Here are 11 point defects in crystals that contain magnesium with their outward shift of the neighbours and maximum shift of a host atom. The values come from PBEsol calculations run in VASP.

| crystal | crystal structure | defect | mean outward shift of neighbours (Å) | max. shift of a host atom (Å) |
|---|---|---|---|---|
| Mg3ZnO4 | C2/m | Mg vacancy (site 1 of 2), cell of 31 atoms | 0.155 | 0.192 |
| MgTl | CsCl type | Mg vacancy, cell of 31 atoms | −0.123 | 0.123 |
| Mg5ZnO6 | Cmmm | Mg vacancy (site 2 of 3), cell of 23 atoms | 0.103 | 0.131 |
| MgAg | P3m1 | Mg vacancy (site 6 of 6), cell of 47 atoms | −0.018 | 0.068 |
| Mg3Pb2As2O2 | I4/mmm | Mg vacancy (4-fold site), cell of 35 atoms | 0.125 | 0.590 |
| Mg4AlSb | R-3m | Sb-on-Mg antisite (10-fold site), cell of 24 atoms | 0.020 | 0.117 |
| MgZn4O5 | Imm2 | Zn vacancy (site 2 of 2), cell of 29 atoms | 0.195 | 0.210 |
| MgZnGe2O6 | R3 | Mg-on-Zn antisite, cell of 40 atoms | −0.015 | 0.023 |
| MgO | rock salt | Mg vacancy, cell of 31 atoms | 0.099 | 0.099 |
| MgCdSn2O6 | R3 | Cd-on-Sn antisite (site 2 of 2), cell of 40 atoms | 0.111 | 0.132 |
| Mg3Sb2P4 | P-43m | Mg vacancy, cell of 35 atoms | 0.399 | 0.740 |

Outward shift of the neighbours and maximum shift of a host atom tend to move together here. The crystals with a larger outward shift of the neighbours mostly show a larger maximum shift of a host atom. The Mg-on-Zn antisite in MgZnGe2O6 and the Mg vacancy in MgTl go against this. The Mg-on-Zn antisite in MgZnGe2O6 has the larger outward shift of the neighbours of the two (−0.015 Å against −0.123 Å), yet its maximum shift of a host atom is smaller: 0.023 Å against 0.123 Å. Of all the crystals here, the Mg vacancy in MgTl has the smallest outward shift of the neighbours, −0.123 Å, and the Mg vacancy in Mg3Sb2P4 the largest, 0.399 Å.